# Calculated gap between filled and empty levels and maximum atomic spin moment of copper-doped crystals that contain fluorine

Listed below are 8 copper-doped crystals that contain fluorine with their gap between filled and empty levels and maximum atomic spin moment. These are calculated values, obtained with PBEsol in VASP 6.6.1.

| crystal | crystal structure | defect | gap between filled and empty levels (eV) | max. spin moment of an atom (μB) |
|---|---|---|---|---|
| MnNiF4 | Cmmm | Cu-doped, cell of 24 atoms | 0.000 | 4.39 |
| MnF2 | P4_2/mnm | Cu-doped, cell of 24 atoms | 0.000 | 4.51 |
| Rb2MnF4 | I4/mmm | Cu-doped, cell of 28 atoms | 0.000 | 4.48 |
| KMnF3 | cubic perovskite | Cu-doped, cell of 40 atoms | 0.000 | 4.47 |
| MgF2 | P4_2/mnm | Cu-doped, cell of 24 atoms | 0.097 | 0.74 |
| Cs2MgZnF6 | Fm-3m | Cu-doped, cell of 40 atoms | 0.500 | 0.72 |
| PbF2 | Immm | Cu-doped, +1.6% biaxial strain in the (110) plane, cell of 24 atoms | 0.536 | 0.70 |
| BeF2 | P6_222 | Cu-doped, cell of 27 atoms | 1.337 | 0.72 |

Of the crystals in the table, 4 contain manganese. Their mean gap between filled and empty levels is 0.000 eV, while that of the others is 0.618 eV. There is a general tendency for the gap between filled and empty levels to be smaller where the maximum atomic spin moment is larger. An exception can be seen in Cu-doped BeF2, whose maximum atomic spin moment (0.72 μB) is larger than that of Cu-doped PbF2 (0.70 μB), while its gap between filled and empty levels (1.337 eV) is larger than that of Cu-doped PbF2 (0.536 eV).